For 8 crystals of space group Im-3m, the volume per atom, Debye temperature and Poisson's ratio were calculated with r2SCAN in the unnamed plane-wave code and are given in the table.

```
crystal	volume per atom (Å³)	elastic Debye temperature (K)	Poisson's ratio
La4Mg3Zn	30.0	228.9	0.248
Y4In3Cu	25.4	256.0	0.290
Th4As3P	23.9	219.5	0.341
Li4Mg3Bi	20.3	308.7	0.215
Y3ScCu4	19.8	307.7	0.295
Al4RhRu3	13.2	534.5	0.273
Al4Rh3Ru	13.2	553.4	0.256
Al4Ni3Ru	12.2	526.2	0.300
```

Volume per atom ranges from 12.2 Å³ for Al4Ni3Ru to 30.0 Å³ for La4Mg3Zn. Crystals with a larger volume per atom mostly have a lower Debye temperature.

An exception: Al4Rh3Ru, with volume per atom 13.2 Å³, has a Debye temperature of 553.4 K, while Al4Ni3Ru, with volume per atom 12.2 Å³, has 526.2 K. So Al4Rh3Ru has the larger volume per atom, but its Debye temperature is higher. The mean volume per atom is 12.9 Å³ among the 3 crystals that contain ruthenium and 23.9 Å³ among the rest.